Transverse speed of sound and volume per atom for crystals of space group P-43m

I calculated the transverse speed of sound and volume per atom of 13 crystals of space group P-43m with LDA, using VASP 6.6.1, and put the results in the table below.

```json
[
  {"crystal": "B4AsN3", "transverse speed of sound (km/s)": 7.5, "volume per atom (Å³)": 7.530},
  {"crystal": "B4As3N", "transverse speed of sound (km/s)": 5.4, "volume per atom (Å³)": 11.200},
  {"crystal": "Al4PN3", "transverse speed of sound (km/s)": 5.3, "volume per atom (Å³)": 12.389},
  {"crystal": "Ga4PN3", "transverse speed of sound (km/s)": 3.9, "volume per atom (Å³)": 13.004},
  {"crystal": "Si3As4", "transverse speed of sound (km/s)": 3.1, "volume per atom (Å³)": 20.832},
  {"crystal": "Ga3InAs4", "transverse speed of sound (km/s)": 2.7, "volume per atom (Å³)": 23.365},
  {"crystal": "In4PN3", "transverse speed of sound (km/s)": 2.6, "volume per atom (Å³)": 17.244},
  {"crystal": "Ga4Sb3As", "transverse speed of sound (km/s)": 2.5, "volume per atom (Å³)": 26.334},
  {"crystal": "In4As3P", "transverse speed of sound (km/s)": 2.3, "volume per atom (Å³)": 26.806},
  {"crystal": "Sn3As4", "transverse speed of sound (km/s)": 2.0, "volume per atom (Å³)": 26.393},
  {"crystal": "Cd4TeSe3", "transverse speed of sound (km/s)": 1.6, "volume per atom (Å³)": 28.719},
  {"crystal": "Cd4Te3Se", "transverse speed of sound (km/s)": 1.6, "volume per atom (Å³)": 31.611},
  {"crystal": "Cd3HgTe4", "transverse speed of sound (km/s)": 1.5, "volume per atom (Å³)": 33.231}
]
```

I see a tendency for a larger volume per atom to come with a lower transverse speed of sound, with a few entries that don't follow it. I'd point to Si3As4 and In4PN3 as one exception. The volume per atom is 20.832 Å³ for Si3As4 and 17.244 Å³ for In4PN3, while the transverse speed of sound is 3.1 km/s for Si3As4 and 2.6 km/s for In4PN3, so the transverse speed of sound of Si3As4 is higher despite its larger volume per atom. The mean transverse speed of sound is 4.9 km/s among the 5 crystals that contain nitrogen, against 2.2 km/s among those that don't.